# Densities of states near the Fermi level for crystals of two elements

For 12 crystals of two elements I ran PBEsol calculations in GPAW 26.7.0. The table gives the resulting densities of states near the Fermi level. I relaxed all crystal structures with PBE before these calculations. The mean atomic mass column comes straight from the formula.

\begin{tabular}{lrrr}
\hline
crystal & structure & mean atomic mass (u) & DOS within 0.2 eV of the Fermi level (states/eV per atom) \\
\hline
Mg5Ge & R32 & 32.36 & 0.45 \\
Ti2N & I4\_1/amd & 36.58 & 0.43 \\
Mg2Zn & C2/c & 38.00 & 0.31 \\
NbN & WC type & 53.46 & 0.12 \\
FeNi3 & Cu3Au type & 57.98 & 0.75 \\
CoCu & I4\_1/amd & 61.24 & 0.97 \\
Mg2Pb & antifluorite & 85.27 & 0.10 \\
Ge2Sn & Pnnm & 87.99 & 0.50 \\
Zn5Pb & R32 & 89.02 & 0.27 \\
PdSn4 & Ccce & 116.25 & 0.34 \\
GaPb & I-4m2 & 138.46 & 0.60 \\
RhPb2 & I4/mcm & 172.44 & 0.57 \\
\hline
\end{tabular}

I find no clear relation between the mean atomic mass and the density of states near the Fermi level in this table. Of all entries, CoCu has the highest density of states near the Fermi level (0.97 states/eV per atom) and Mg2Pb the lowest (0.10 states/eV per atom). Averaged over the 3 crystals that contain magnesium, the density of states near the Fermi level is 0.29 states/eV per atom. For the others it is 0.51 states/eV per atom.